7 crystals of space group P4/nmm that contain oxygen with their Poisson's ratio and lattice parameter a, calculated with PBE in the unnamed code.

```
crystal,Poisson's ratio,a (Å)
TaPO5,0.2663,6.514
LaClO,0.2946,4.132
LaZnSbO,0.3409,4.247
NaLaSO,0.3062,4.125
NbPO5,0.2411,6.486
ReMoO6,0.2711,5.335
WO3,0.2439,5.343
```

Of all entries, LaZnSbO has the highest Poisson's ratio and NbPO5 the lowest Poisson's ratio, with 0.3409 and 0.2411. On the whole, the larger the lattice parameter a, the lower the Poisson's ratio. TaPO5 and NbPO5 go against this. TaPO5 has the larger lattice parameter a (6.514 Å against 6.486 Å) but a higher Poisson's ratio (0.2663 against 0.2411).